For 13 crystals of two elements we calculated the density and volume per atom with PBE, using VASP. The results are collected in the table below. Unlike the other columns, the mean atomic mass needs no calculation, since the formula alone determines it.

\begin{tabular}{lrrr}
\hline
crystal & density (g/cm³) & volume per atom (Å³) & mean atomic mass (u) \\
\hline
Zn3S4 (P31m) & 3.14 & 24.5 & 46 \\
CdF2 (CdI2 type) & 4.88 & 17.1 & 50 \\
Zr2Si (R-3m) & 5.37 & 21.7 & 70 \\
TaAl4 (I4/mmm) & 5.43 & 17.7 & 58 \\
B3As4 (Im-3m) & 5.60 & 14.1 & 47 \\
InH (P4/mmm) & 5.99 & 16.1 & 58 \\
AgBr (rock salt) & 6.26 & 24.9 & 94 \\
PTe3 (Cu3Au type) & 6.88 & 25.0 & 103 \\
TiTe2 (P6\_3/mmc) & 6.97 & 24.1 & 101 \\
CdTe3 (Fm-3m) & 7.23 & 28.4 & 124 \\
Mo2Sb (P6/mmm) & 9.34 & 18.6 & 105 \\
GaW (rock salt) & 12.44 & 16.9 & 127 \\
Re3I (Cu3Au type) & 16.92 & 16.8 & 171 \\
\hline
\end{tabular}

Sorting by density and by mean atomic mass gives broadly similar orders, since crystals with a higher density tend to have a higher mean atomic mass. A counterexample: B3As4 (density 5.60 g/cm³, mean atomic mass 47 u) and Zr2Si (density 5.37 g/cm³, mean atomic mass 70 u). The density of B3As4 is higher, yet its mean atomic mass is lower. Density equals mean atomic mass divided by volume per atom. The atoms of Zr2Si are heavier than those of B3As4, but they occupy 21.7 Å³ each against 14.1 Å³. The larger volume is enough to make Zr2Si the less dense crystal. Of the crystals listed, Re3I has the highest density (16.92 g/cm³) and Zn3S4 has the lowest density (3.14 g/cm³).